## Results for crystals of two elements: minimum direct gap and volume per atom

The table lists the minimum direct gap and volume per atom of 15 crystals of two elements, calculated with PBE in the unnamed code. The column of mean atomic mass is derived from the chemical formula alone.

```
crystal    structure  mean atomic mass (u)  minimum direct gap (eV)  volume per atom (Å³)
CO2         P4_12_12                  14.7                    6.795                 7.798
Si3N4           P31c                  20.0                    4.722                10.688
Al2O3           Fdd2                  20.4                    4.333                 8.607
Y2O3            C2/m                  45.2                    4.226                13.975
ZrO2        fluorite                  41.1                    3.747                11.158
GeO2          C222_1                  34.9                    3.283                17.011
CaO2          I4/mmm                  24.0                    2.933                12.797
Bi2O3           Fdd2                  93.2                    2.389                18.570
SnI2          rutile                 124.2                    1.669                45.494
BaS        CsCl type                  84.7                    1.651                28.336
AgI      zinc blende                 117.4                    1.343                36.397
SnO2            Pbcn                  50.2                    1.009                12.333
Cu2O            Cmcm                  47.7                    0.865                13.783
SnC      zinc blende                  65.4                    0.622                16.459
Tl2Te5          I4/m                 149.5                    0.255                37.720
```

The minimum direct gap and the mean atomic mass tend to move in opposite directions, a larger minimum direct gap usually being accompanied by a lower mean atomic mass. One departure from this is found for Bi2O3 compared with Cu2O. The minimum direct gap is larger for Bi2O3 (2.389 eV against 0.865 eV), but the mean atomic mass is higher (93.2 u against 47.7 u). Values of the minimum direct gap range from 0.255 eV for Tl2Te5 to 6.795 eV for CO2.